This table gives calculated values, not measured ones: the band gap and ionisation energy of 7 films with (11-20) faces, obtained with vdW-DF in SIESTA. A relaxation with PBE precedes these calculations and supplies the crystal structures.

```
crystal,crystal structure,film,band gap (eV),ionisation energy (eV)
LiTaO3(11-20),R3c,7.8 Å,3.015,7.069
Ga2SbP(11-20),R3m,4.1 Å,1.529,5.117
Al2PN(11-20),R3m,8.7 Å,0.939,5.068
PbSbAsO6(11-20),P312,5.2 Å,2.717,6.690
Ga2In3As4P(11-20),R3m,6.3 Å,0.639,5.050
SiC(11-20),P-6m2,6.2 Å,0.857,5.210
AlBN2(11-20),P3m1,8.6 Å,2.733,5.226
```

A higher ionisation energy tends to go with a larger band gap in this table. PbSbAsO6(11-20) departs from this tendency: its ionisation energy is higher than that of AlBN2(11-20) (6.690 eV against 5.226 eV), yet its band gap is smaller (2.717 eV against 2.733 eV). SiC(11-20) and AlBN2(11-20) have nearly the same ionisation energy (5.210 eV and 5.226 eV) but clearly different values of the band gap (0.857 eV and 2.733 eV).